**Computed density and volume per atom for a set of crystals that contain titanium**

Below we give the density and volume per atom for 16 crystals that contain titanium, as calculated with LDA in Quantum ESPRESSO. We obtain the mean atomic mass from the chemical formula, not from the calculations. Volumes from LDA tend to be slightly smaller than measured ones, which makes the densities slightly too high. Such calculations cannot tell whether each crystal is accessible in practice. Some of the structures exist only on paper.

```
crystal	mean atomic mass (u)	density (g/cm³)	volume per atom (Å³)
TiSiC2 (P3m1)	25.0	3.70	11.2
CaTiO3 (cubic perovskite)	27.2	4.11	11.0
Ti3O5 (Cmcm)	27.9	4.22	11.0
Sc2TiGeO6 (R3)	30.6	4.49	11.3
TiFe2O4 (spinel)	31.9	5.18	10.2
BaCaTi2O6 (P4/mmm)	36.9	5.26	11.7
YTiO3 (Pnma)	37.0	5.61	10.9
TiSi (CsCl type)	38.0	4.44	14.2
Sr2TiPtO6 (I4/m)	51.4	7.36	11.6
La2TiRuO6 (Fm-3m)	52.3	7.44	11.7
HfTi2CN2 (I4/mmm)	52.4	8.58	10.1
TiIr3O8 (P2/m)	62.7	10.09	10.3
HfTiN2 (C2/m)	63.6	10.33	10.2
Ti3In (Pm-3n)	64.6	6.42	16.7
HfTiPt2O6 (R3)	71.3	10.43	11.3
TiAlWMo (F-43m)	88.7	9.86	14.9
```

The mean atomic mass and the density follow a common trend: where the mean atomic mass is higher, the density is usually higher too. Ti3In and HfTi2CN2 illustrate a departure: the mean atomic mass is 64.6 u for Ti3In and 52.4 u for HfTi2CN2, but the density of Ti3In (6.42 g/cm³) is lower than that of HfTi2CN2 (8.58 g/cm³). The lower density of Ti3In compared with HfTi2CN2, despite its heavier atoms, follows from the room those atoms take up: the volume per atom is 16.7 Å³ for Ti3In and 10.1 Å³ for HfTi2CN2. Density is mean atomic mass over volume per atom. We find a further counterexample in TiSi and TiFe2O4. With 38.0 u, TiSi has the higher mean atomic mass, while TiFe2O4 reaches 31.9 u. The density of TiSi, however, is lower, at 4.44 g/cm³ compared with 5.18 g/cm³ for TiFe2O4. Although the atoms of TiSi are heavier, TiSi is the less dense of the two because they take up more room: its volume per atom is 14.2 Å³, against 10.2 Å³ for TiFe2O4. Density is the mean atomic mass divided by the volume per atom.